We calculated the formation energy, band gap and volume per atom of 9 crystals of space group Cmc2_1 with r2SCAN in VASP. The table gives the values. No calculation was needed for the mean atomic mass, which followed from the formula. We did not determine whether every crystal in the list can be made. Some of them exist only on paper, and calculations of this kind do not decide the question.

| crystal | formation energy (eV/atom) | band gap (eV) | volume per atom (Å³) | mean atomic mass (u) |
|---|---|---|---|---|
| Pd3PtSi2Ge2 | -0.50 | 0.000 | 15.53 | 89.5 |
| GeSnSe2 | -0.27 | 0.445 | 26.10 | 87.3 |
| WP2 | -0.40 | 0.000 | 14.78 | 81.9 |
| ZrWMoN3 | -0.81 | 0.000 | 10.80 | 68.8 |
| Ga3As2N | -0.40 | 1.120 | 18.17 | 62.2 |
| MgZnCdO3 | -1.91 | 1.446 | 13.10 | 41.7 |
| Li2GeO3 | -2.17 | 4.462 | 10.53 | 22.4 |
| B3P2N | -0.37 | 0.940 | 9.68 | 18.1 |
| LiSi2N3 | -1.37 | 5.745 | 9.67 | 17.5 |

Crystals with a higher mean atomic mass mostly had a smaller band gap. The tendency did not hold for GeSnSe2 and ZrWMoN3. Although the mean atomic mass of GeSnSe2 was higher (87.3 u, compared with 68.8 u), its band gap came out larger (0.445 eV, compared with 0.000 eV).